In GPAW 26.7.0, with PBE, the outward shift of the neighbours and maximum gap near the Fermi level were calculated for 12 point defects in crystals that contain germanium, and the table reports the results.

| crystal | crystal structure | defect | mean outward shift of neighbours (Å) | max. gap near the Fermi level (eV) |
|---|---|---|---|---|
| Si13Ge3 | Cm | Si vacancy (site 11 of 13), cell of 31 atoms | 0.194 | 0.266 |
| SiGe | Amm2 | Si-on-Ge antisite (next to 1 Ge and 3 Si), −1.2% biaxial strain in the (100) plane, cell of 32 atoms | -0.042 | 0.385 |
| Si2Ge | Cm | Si-on-Ge antisite (site 3 of 4), cell of 36 atoms | -0.042 | 0.434 |
| SiGe2 | P3m1 | Si-on-Ge antisite (site 3 of 8), cell of 36 atoms | -0.044 | 0.468 |
| Si7Ge3 | C2 | Ge-on-Si antisite (site 3 of 4), cell of 30 atoms | 0.044 | 0.602 |
| SiGe3S8 | C2 | S vacancy (site 1 of 4), cell of 23 atoms | -0.350 | 1.045 |
| Ge3N4 | P31c | N vacancy (site 4 of 4), cell of 27 atoms | -0.086 | 1.293 |
| Ge2SeS | – | Ge vacancy (next to 1 S and 2 Se), sheet, cell of 31 atoms | 0.181 | 1.309 |
| GeS2 | I-42d | S vacancy, cell of 23 atoms | -0.345 | 1.624 |
| Zr2SiGeO8 | Cmm2 | O vacancy (site 2 of 4), cell of 23 atoms | -0.046 | 1.842 |
| ZnGeCl6 | – | Ge-on-Zn antisite, sheet, cell of 32 atoms | 0.169 | 2.370 |
| Si2GeN4 | Pm | Ge-on-Si antisite (site 1 of 4), cell of 28 atoms | 0.082 | 3.358 |

Between the outward shift of the neighbours and the maximum gap near the Fermi level, no clear relation can be seen in these results. The maximum gap near the Fermi level ranges from 0.266 eV for the Si vacancy in Si13Ge3 to 3.358 eV for the Ge-on-Si antisite in Si2GeN4.